The table below lists the volume per atom and net spin moment per atom of 10 crystals that contain rhodium, as calculated with PBE+U in VASP. It should be kept in mind that the mean atomic mass follows from the formula alone and is not a computed result.

| crystal | structure | mean atomic mass (u) | volume per atom (Å³) | net moment per atom (μB) |
|---|---|---|---|---|
| LiNiRhO4 | Imma | 33.2 | 10.8 | 0.00 |
| Zn4FeRhO7 | P6_3/mmc | 40.9 | 11.9 | 0.37 |
| Sr2VRhO6 | Fm-3m | 42.5 | 12.0 | 0.00 |
| CsFeRhF6 | Imma | 45.1 | 16.9 | 0.44 |
| Gd2Rh5C4 | Fmmm | 79.7 | 13.4 | 1.37 |
| GdAl2Rh4Ge4 | I-42m | 83.0 | 17.9 | 0.00 |
| Gd2Rh4IrB4 | Fmmm | 87.4 | 13.9 | 1.32 |
| Gd3Ga2Rh2 | Pbcm | 116.7 | 21.8 | 3.10 |
| GdIn4Rh | Pmma | 119.9 | 23.2 | 0.00 |
| Eu2In6RhPb2 | P4/mmm | 137.3 | 26.7 | 0.00 |

For the 5 crystals that contain gadolinium, the mean net spin moment per atom amounts to 1.16 μB, compared with 0.16 μB for the remainder of the table. In this table, the mean atomic mass and the net spin moment per atom show no clear relation to each other.